The defect formation energy and outward shift of the neighbours of carbon vacancies

The following table gives calculated defect formation energy and outward shift of the neighbours for 14 carbon vacancies. The calculations used PET-MAD-S 1.6 as implemented in UPET.

```
crystal	crystal structure	defect	defect formation energy (eV)	mean outward shift of neighbours (Å)
Ca2Y2As2C	P-6m2	C vacancy, cell of 27 atoms	0.5	0.124
SiC	P6_3mc	C vacancy (site 2 of 2), cell of 31 atoms	3.8	0.038
Ta2NbC3	P-3m1	C vacancy (next to 3 Nb and 3 Ta), cell of 23 atoms	0.5	0.033
Si5Ge2SnC4	Cm	C vacancy (site 2 of 4), cell of 23 atoms	2.4	0.084
MoSi3C4	P3m1	C vacancy (site 3 of 4), cell of 31 atoms	0.7	-0.145
TiNbAlC	P-3m1	C vacancy (next to 6 Ti), cell of 31 atoms	3.5	0.060
ZrHf4C5	R-3m	C vacancy (site 3 of 3), cell of 29 atoms	1.3	0.125
Si3GeSnC3	P3m1	C vacancy (site 1 of 3), −1.5% biaxial strain in the (0001) plane, cell of 31 atoms	0.0	-0.273
Zr2Al4C5	R-3m	C vacancy (next to 3 Al and 3 Zr), cell of 32 atoms	1.1	0.107
TiMo2SiC4	P3m1	C vacancy (site 6 of 8), cell of 47 atoms	1.0	0.133
Si6GeC5	Pmm2	C vacancy (site 3 of 3), cell of 47 atoms	4.6	-0.093
SiC2	P3m1	C vacancy (site 1 of 4), −1.2% biaxial strain in the (0001) plane, cell of 23 atoms	2.2	0.151
ZrC	rock salt	C vacancy, cell of 31 atoms	1.0	0.109
TiNb3C2N2	P-6m2	C vacancy, cell of 31 atoms	1.0	0.034
```

Across the table, the defect formation energy and the outward shift of the neighbours vary without a recognizable connection.

Each defect is neutral, and its energy is calculated for atoms exchanged with the pure elements.